## Computed band gaps of crystals of two elements

Calculations with HSE06@PBE in GPAW supply the band gaps of 10 crystals of two elements, and the table collects the results. Before these calculations, the crystal structures had been relaxed with a different method, namely PBEsol. The mean atomic mass given in the table is not a result of the calculations but follows directly from the chemical formula.

```json
[
  {"crystal": "Si15Ge", "structure": "P3m1", "band gap (eV)": 0.915, "mean atomic mass (u)": 30.87},
  {"crystal": "Ca2Si", "structure": "antifluorite", "band gap (eV)": 1.074, "mean atomic mass (u)": 36.08},
  {"crystal": "Mg3As2", "structure": "C2/m", "band gap (eV)": 1.476, "mean atomic mass (u)": 44.55},
  {"crystal": "BP", "structure": "wurtzite", "band gap (eV)": 1.673, "mean atomic mass (u)": 20.89},
  {"crystal": "Na2Te", "structure": "antifluorite", "band gap (eV)": 2.844, "mean atomic mass (u)": 57.86},
  {"crystal": "InCl2", "structure": "Pnna", "band gap (eV)": 3.472, "mean atomic mass (u)": 61.91},
  {"crystal": "SrS", "structure": "rock salt", "band gap (eV)": 3.483, "mean atomic mass (u)": 59.84},
  {"crystal": "BaBr2", "structure": "Pnma", "band gap (eV)": 5.345, "mean atomic mass (u)": 99.05},
  {"crystal": "Y2O3", "structure": "Ia-3", "band gap (eV)": 5.787, "mean atomic mass (u)": 45.16},
  {"crystal": "MgF2", "structure": "fluorite", "band gap (eV)": 8.533, "mean atomic mass (u)": 20.77}
]
```

Comparing the mean atomic mass with the band gap across the table, we find no consistent pattern connecting them.